Below: volume per atom and formation energy for 9 crystals of space group Pnma, as calculated with PBE in VASP 6.6.1. Unlike the other columns, the mean atomic mass followed directly from the formula. The densities from PBE were likely slightly too low, since this method usually gives volumes slightly larger than measured.

```
crystal    volume per atom (Å³)  formation energy (eV/atom)  mean atomic mass (u)
Ba2Sb                     43.31                       −0.81                132.14
SrSnO3                    13.79                       −2.22                 50.87
Nd3FeP2                   22.32                       −0.95                 91.75
AuAsS                     23.71                        0.03                101.32
Y3NiSi2                   21.81                       −0.77                 63.60
SmMnInCu4                 16.42                       −0.12                 82.04
VAs                       15.34                       −0.50                 62.93
CoPtGe3                   16.10                       −0.22                 94.38
MnGaNi2Sn                 14.91                       −0.17                 72.15
```

A larger volume per atom tended to go with a higher mean atomic mass in this table. One case ran the other way: Y3NiSi2, with the larger volume per atom (21.81 Å³ against 16.10 Å³ for CoPtGe3), had a mean atomic mass of 63.60 u, lower than the 94.38 u of CoPtGe3. At the top of the range for volume per atom stood Ba2Sb with 43.31 Å³, and at the bottom stood SrSnO3 with 13.79 Å³.